Crystals that contain silver and their Fermi velocity and density of states at the Fermi level

For 7 crystals that contain silver, the table gives the Fermi velocity and density of states at the Fermi level. The calculations used PBE as implemented in Quantum ESPRESSO. The mean atomic mass is not a calculated result. It follows from the formula.

| crystal | structure | mean Fermi velocity (×10⁵ m/s) | mean atomic mass (u) | DOS at the Fermi level (states/eV per atom) |
|---|---|---|---|---|
| AgF | rock salt | 1.4 | 63 | 0.176 |
| Ag2Ru | antifluorite | 2.6 | 106 | 0.422 |
| CoAg | CsCl type | 3.2 | 83 | 1.061 |
| CoAg | Cmmm | 3.2 | 83 | 1.101 |
| Ag2O | CdI2 type | 3.5 | 77 | 0.695 |
| Ni2AgSn | Heusler | 6.1 | 86 | 0.580 |
| MgInAg2 | Heusler | 13.7 | 89 | 0.211 |

In this set, the density of states at the Fermi level does not follow the Fermi velocity in any clear way. The density of states at the Fermi level is highest for CoAg (Cmmm) and lowest for AgF.